Comparison of bulk modulus, elastic constant C13 and linear thermal expansion coefficient at 300 K across crystals that contain magnesium

Calculations with PET-OMAD-S in UPET were carried out for 8 crystals that contain magnesium, and the resulting bulk modulus, elastic constant C13 and linear thermal expansion coefficient at 300 K are tabulated below.

| crystal | bulk modulus (GPa) | C13 (GPa) | linear thermal expansion at 300 K (×10⁻⁶/K) |
|---|---|---|---|
| MgCdGe2O6 (R3) | 164 | 85.08 | 8 |
| MgSnO3 (R-3) | 148 | 83.01 | 8 |
| MgZnO2 (R3m) | 129 | 82.68 | 5 |
| MgO (wurtzite) | 115 | 96.96 | 5 |
| MgCO3 (R-3c) | 110 | 51.32 | 10 |
| MgGeS3 (R-3) | 76 | 46.38 | 11 |
| KMgP (P4/nmm) | 30 | 17.46 | 22 |
| BaMg2 (P6_3/mmc) | 21 | 13.72 | 33 |

Averaged over the 5 crystals that contain oxygen, the linear thermal expansion coefficient at 300 K comes to 7 ×10⁻⁶/K, against 22 ×10⁻⁶/K for the crystals that do not. The linear thermal expansion coefficient at 300 K and the elastic constant C13 are seen to move in opposite directions in most cases, so that crystals with a larger linear thermal expansion coefficient at 300 K tend to show a lower elastic constant C13. Exceptions do occur. For MgCdGe2O6, a linear thermal expansion coefficient at 300 K of 8 ×10⁻⁶/K is found together with an elastic constant C13 of 85.08 GPa, and for MgZnO2, a linear thermal expansion coefficient at 300 K of 5 ×10⁻⁶/K together with an elastic constant C13 of 82.68 GPa. Thus MgCdGe2O6 has the larger linear thermal expansion coefficient at 300 K, but its elastic constant C13 is higher.